# Crystals that contain arsenic: mean nearest-neighbour distance, Poisson's ratio and shear modulus

The unnamed code was used to calculate the mean nearest-neighbour distance, Poisson's ratio and shear modulus of 7 crystals that contain arsenic with rVV10, and the results were entered in the table. Calculations of this kind did not show whether all of these crystals can be made, and some of them exist only on paper.

```
crystal         mean nearest-neighbour distance (Å)  Poisson's ratio  shear modulus (GPa)
AsNF2 (Cmc2_1)                                1.746             0.34                  6.1
GaAsP2Se6 (R3)                                2.389             0.37                  6.9
GaAsP2Te6 (R3)                                2.598             0.31                 10.7
Cd2AsPSe6 (R3)                                2.414             0.29                 14.8
As3PTe6 (Pm)                                  2.738             0.25                 18.7
AsPTe3 (P2/m)                                 2.852             0.26                 21.9
As2Te3 (R-3m)                                 2.925             0.25                 23.6
```

Crystals with a larger mean nearest-neighbour distance tended to have a higher shear modulus as well. Compared with Cd2AsPSe6, GaAsP2Te6 had a larger mean nearest-neighbour distance, 2.598 Å against 2.414 Å, but a lower shear modulus, 10.7 GPa against 14.8 GPa, contrary to the tendency.